## Films that contain oxygen: ionisation energy, surface energy and net spin moment per atom

The table holds calculated ionisation energy, surface energy and net spin moment per atom for 7 films that contain oxygen. All runs used PBE in the unnamed code.

| crystal | crystal structure | film | ionisation energy (eV) | surface energy (J/m²) | net moment per atom (μB) |
|---|---|---|---|---|---|
| TiAlO3(11-20) | R-3 | 9.9 Å | 3.67 | 1.328 | 0.20 |
| MgCoO2(100) | Pmn2_1 | 6.6 Å | 3.90 | 0.933 | 0.75 |
| TiVO4(100) | Pmn2_1 | 7.3 Å | 4.22 | 1.203 | 0.10 |
| LiLa2RuO6(010) | P2_1/c | 8.7 Å | 4.90 | 1.028 | 0.30 |
| Ni2O3(0001) | R-3c | 6.6 Å | 5.28 | 0.800 | 0.40 |
| VMnO4(100) | Pmn2_1 | 8.6 Å | 5.68 | 0.563 | 0.67 |
| Cu2P2O7(110) | C2/m | 10.4 Å | 6.61 | 0.313 | 0.18 |

Where the surface energy is higher, the ionisation energy is usually lower. I note an exception in TiVO4(100) and MgCoO2(100). The surface energy is 1.203 J/m² for TiVO4(100) and 0.933 J/m² for MgCoO2(100), and the ionisation energy is 4.22 eV and 3.90 eV, so the ionisation energy of TiVO4(100) is higher. The highest ionisation energy in the table belongs to Cu2P2O7(110), at 6.61 eV, and the lowest to TiAlO3(11-20), at 3.67 eV.